The following table gives the density and volume per atom for 17 crystals of space group C2. The values are results of MACE-MPA-0 calculations run in MACE 0.3.16. The mean atomic mass is obtained from the formula of each compound and is therefore not an outcome of the calculations.

```
crystal	mean atomic mass (u)	density (g/cm³)	volume per atom (Å³)
Cd4CuAuSn4	118	8.12	24.2
Nb4AsP3	67	6.99	16.0
HfCdSi2O7	42	5.50	12.6
Ga2Ag2TeSe3	90	5.49	27.2
MgGeSn2N4	49	5.33	15.2
In2CdTe2Se2	108	5.27	34.0
YSc3Al2N6	30	4.51	11.1
MgZn2CdSi2O8	32	4.29	12.5
ZrTiO4	34	4.15	13.5
Zn2Cu4SiGeS8	46	4.10	18.8
Ge3Se2O4	49	3.94	20.6
HfSiGeSnO8	44	3.77	19.3
Al5Sb2As2P	56	3.72	25.0
CaFe2Si4O12	24	3.39	11.8
Mg10GeBi	44	3.17	22.9
LiNbP3HO10	22	2.18	16.8
LiVP3HO10	19	2.12	15.3
```

The volume per atom ranges from 11.1 Å³ for YSc3Al2N6 to 34.0 Å³ for In2CdTe2Se2. As a rule, though not without exceptions, a larger volume per atom is accompanied by a higher mean atomic mass. Against this tendency, Mg10GeBi has a larger volume per atom than Nb4AsP3 (22.9 Å³ and 16.0 Å³) but a lower mean atomic mass (44 u and 67 u). For the rest of the table the mean volume per atom is 16.8 Å³, whereas for the 3 crystals that contain selenium it is 27.3 Å³.